Below are 10 crystals of space group R3m that contain phosphorus. For each one, the table shows the minimum optical phonon frequency, Poisson's ratio and elastic constant C13 that come out of our PET-OMat-S calculations in UPET.

| crystal | min. optical phonon at Γ (cm⁻¹) | Poisson's ratio | C13 (GPa) |
|---|---|---|---|
| K4CdAsP | 40.9 | 0.29 | 8.1 |
| GaIn2B2P5 | 44.0 | 0.28 | 55.6 |
| GaIn4As3P2 | 33.5 | 0.27 | 28.2 |
| Al4SbAsP2 | 48.7 | 0.27 | 36.6 |
| Ga2In3As2P3 | 36.8 | 0.26 | 29.8 |
| Ga4InSb4P | 29.2 | 0.26 | 23.9 |
| AlGa6P4N3 | 46.5 | 0.25 | 47.9 |
| Ga7Sb3P4 | 29.9 | 0.25 | 29.7 |
| Ga4SbAsP2 | 42.0 | 0.24 | 29.3 |
| B4SbAsP2 | 94.4 | 0.16 | 42.5 |

If we scan the elastic constant C13 column, GaIn2B2P5 comes out on top and K4CdAsP ends up at the bottom. If we compare any two crystals, the one with the higher minimum optical phonon frequency most often has the higher elastic constant C13 as well.

Compare K4CdAsP with Ga7Sb3P4. With 40.9 cm⁻¹ against 29.9 cm⁻¹, K4CdAsP has the higher minimum optical phonon frequency, yet its elastic constant C13 of 8.1 GPa comes out lower than the 29.7 GPa we find for Ga7Sb3P4. The elastic constant C13 decreases all the way along this series, where only one element moves down its group: B4SbAsP2 42.5 GPa, Al4SbAsP2 36.6 GPa, Ga4SbAsP2 29.3 GPa.